The table lists the volume per atom, density and formation energy of 16 crystals that contain sulfur, calculated with PBE in VASP. Mean atomic masses are taken from the chemical formula, not calculated.

\begin{tabular}{lrrrrr}
\hline
crystal & structure & volume per atom (Å³) & density (g/cm³) & formation energy (eV/atom) & mean atomic mass (u) \\
\hline
HfReTe2S2 & Imm2 & 25.06 & 7.55 & -0.69 & 114 \\
Fe4Te3S5 & R3 & 15.91 & 6.67 & -0.27 & 64 \\
Hg2PbSeS2 & P3m1 & 31.26 & 6.65 & -0.21 & 125 \\
Zn2Hg3PbS6 & P3m1 & 25.80 & 6.07 & -0.34 & 94 \\
Zn5Pb2Te6S & R3m & 32.13 & 5.68 & -0.38 & 110 \\
La2ZrS2N2 & P-6m2 & 20.72 & 5.28 & -1.40 & 66 \\
Hf2SeSF4 & P4/mmm & 21.42 & 5.27 & -2.75 & 68 \\
Nb3S2O2 & Pm & 16.91 & 5.26 & -1.51 & 54 \\
GeSeS & Imma & 21.89 & 4.64 & -0.13 & 61 \\
Ge2SnS3 & P-3m1 & 21.64 & 4.61 & -0.26 & 60 \\
ZrHfS4 & I-4m2 & 24.08 & 4.57 & -1.46 & 66 \\
YTiSO2 & P4/mmm & 14.65 & 4.55 & -2.39 & 40 \\
ZrTiGe2S8 & Immm & 20.86 & 3.59 & -0.63 & 45 \\
SrGeTeS6 & P312 & 25.54 & 3.47 & -0.34 & 53 \\
KNbSO2 & P4mm & 18.98 & 3.43 & -2.02 & 39 \\
Li2Be2GeS & P4mm & 13.93 & 2.71 & -0.40 & 23 \\
\hline
\end{tabular}

Crystals with a larger volume per atom tend to have a higher mean atomic mass as well. Compare SrGeTeS6 and La2ZrS2N2: volume per atom 25.54 Å³ and 20.72 Å³, mean atomic mass 53 u and 66 u. Despite the larger volume per atom, SrGeTeS6 has the lower mean atomic mass. The mean volume per atom is 29.73 Å³ for the 3 crystals that contain lead and 20.12 Å³ for all others.

With PBE, calculated volumes usually exceed measured ones a little. Densities are correspondingly a little low.